Band gap, effective electron mass and mean nearest-neighbour distance for a set of crystals that contain niobium

I calculated the band gap, effective electron mass and mean nearest-neighbour distance of 10 crystals that contain niobium with r2SCAN, using the unnamed code, and collected the results in the table below. Note on the mean atomic mass: it is derived from the formula, not from the calculations.

| crystal | band gap (eV) | mean atomic mass (u) | electron mass (mₑ) | mean nearest-neighbour distance (Å) |
|---|---|---|---|---|
| Na3LiNb4O12 (C2) | 4.2 | 32.0 | 3.044 | 1.9725 |
| KLiNb2O6 (R3) | 3.3 | 32.8 | 1.063 | 1.9766 |
| Nb2O5 (C2/c) | 3.1 | 38.0 | 1.238 | 1.8573 |
| TaNbAl2O8 (Cm) | 3.5 | 38.0 | 2.786 | 1.8298 |
| Sc2TaNbO8 (C2) | 3.8 | 41.0 | 2.349 | 1.9329 |
| TaNb3Ga4O16 (I-42m) | 2.2 | 41.4 | 0.584 | 1.9654 |
| ZrHfNbVO8 (I-4) | 0.8 | 45.1 | 1.420 | 1.9529 |
| RbNbO3 (R3m) | 3.0 | 45.3 | 1.210 | 2.0667 |
| Ta2NbPO10 (Pm) | 2.1 | 46.1 | 0.855 | 1.7633 |
| Ba3TaNbO8 (R3m) | 5.3 | 62.6 | 0.446 | 2.0303 |

Of all the crystals here, Na3LiNb4O12 has the largest effective electron mass (3.044 mₑ) and Ba3TaNbO8 the smallest effective electron mass (0.446 mₑ). As a rule, the mean atomic mass is lower where the effective electron mass is larger, though not in every case. Against this tendency, the mean atomic mass of Sc2TaNbO8 (41.0 u) is higher than that of KLiNb2O6 (32.8 u), although Sc2TaNbO8 has a larger effective electron mass (2.349 mₑ against 1.063 mₑ).